### A comparison of band gaps for crystals that contain potassium

Using LDA in Quantum ESPRESSO, the band gaps were calculated for 9 crystals that contain potassium, and these values make up the table below. The geometries were not relaxed as part of these calculations, but had been relaxed beforehand with r2SCAN. The mean atomic mass is included for comparison, and it is obtained from the chemical formula rather than from the calculations.

| crystal | mean atomic mass (u) | band gap (eV) |
|---|---|---|
| KIn6Au4 (P-6m2) | 138 | 0.00 |
| KIn6Ag4 (P-6m2) | 105 | 0.00 |
| KIn6Cu4 (P-6m2) | 89 | 0.00 |
| K2PtC2 (P-3m1) | 59 | 0.87 |
| K4CdP2 (R-3m) | 47 | 0.70 |
| RbKTiCl6 (F-43m) | 43 | 1.99 |
| K2TiCl6 (Fm-3m) | 38 | 1.95 |
| KS (P-62m) | 36 | 1.28 |
| KScF4 (I-4m2) | 27 | 5.72 |

A mean band gap of 0.00 eV is found for the 3 crystals that contain indium, against 2.08 eV for all the others. There is a tendency in the table for a larger band gap to go together with a lower mean atomic mass, even if not every crystal fits it. RbKTiCl6 does not follow this trend, however: its band gap is larger than that of KS (1.99 eV against 1.28 eV), yet its mean atomic mass, 43 u, is higher than the 36 u of KS.